For 10 point defects in crystals that contain mercury, the outward shift of the neighbours and maximum shift of a host atom given below were obtained from PBE calculations performed in VASP.

```
crystal     crystal structure                                                                       defect  mean outward shift of neighbours (Å)  max. shift of a host atom (Å)
Cd4HgS5                   R3m                                    S vacancy (site 4 of 5), cell of 29 atoms                                 -0.07                            1.5
MgHgS2                    R3m                          S vacancy (next to 3 Hg and 1 Mg), cell of 27 atoms                                 -0.32                            0.6
Hg2PBr                    R3m                                                 Br vacancy, cell of 27 atoms                                  0.42                            0.5
Cd2HgCl6                    –                           Cl vacancy (next to 3 Cd), sheet, cell of 26 atoms                                  0.35                            0.4
Hg2SeS                   P3m1  Hg-on-Se antisite, −3% biaxial strain in the (0001) plane, cell of 36 atoms                                  0.17                            0.3
MgZn2HgS4                P3m1                                                 Hg vacancy, cell of 31 atoms                                 -0.19                            0.2
MgZn2Hg3S6               P3m1                                   Hg vacancy (site 2 of 3), cell of 35 atoms                                 -0.18                            0.2
Mg3HgO4                  Cmmm                            Hg-on-Mg antisite (site 1 of 2), cell of 32 atoms                                  0.19                            0.2
CdHg2Te2Se               P3m1                  Se-on-Te antisite (next to 1 Cd and 3 Hg), cell of 24 atoms                                 -0.11                            0.1
Zn4HgTe5                  R3m                            Hg-on-Te antisite (site 1 of 5), cell of 30 atoms                                  0.07                            0.1
```

No clear relation between outward shift of the neighbours and maximum shift of a host atom is apparent in this table. Separating the 5 crystals that contain sulfur from the others gives mean outward shift of the neighbours values of -0.12 Å and 0.18 Å, respectively.